### Calculated elastic constant C12 and elastic constant C13 of crystals that contain bismuth

Each of the 14 crystals that contain bismuth in the table was calculated with PET-MAD-S 1.6 using UPET, and the columns give their elastic constant C12 and elastic constant C13.

```
crystal              C12 (GPa)  C13 (GPa)
Cs2CuBiCl6 (P4/mmm)      17.52       20.9
NaBiTeSe (R3m)           20.09       20.0
Ga2InBi2As (I-4m2)       23.44       32.7
GaBBi2 (P3m1)            26.29       26.6
BaAgBi (P6_3/mmc)        27.59       18.1
K2CuBiF6 (P4/mmm)        29.61       24.0
Cs2CuBiF6 (P4/mmm)       30.82       21.8
AlInBiAs (P3m1)          37.21       24.8
ZnSiBi2 (P3m1)           38.12       20.8
In2BiAs (P-4m2)          51.02       40.0
PtBi2 (I4/mmm)           51.81       26.1
Ag2SnBi (P-6m2)          60.34       58.6
NbBi (I4_1md)           115.24       79.2
ScAlBiN3 (P3m1)         134.14       80.0
```

The elastic constant C12 and the elastic constant C13 go roughly hand in hand: a higher elastic constant C12 usually comes with a higher elastic constant C13. The trend does not hold for ZnSiBi2 and Ga2InBi2As. With 38.12 GPa, ZnSiBi2 has the higher elastic constant C12 (against 23.44 GPa for Ga2InBi2As), but its elastic constant C13 is lower: 20.8 GPa against 32.7 GPa. The highest elastic constant C12 in the table belongs to ScAlBiN3 (134.14 GPa), the lowest to Cs2CuBiCl6 (17.52 GPa).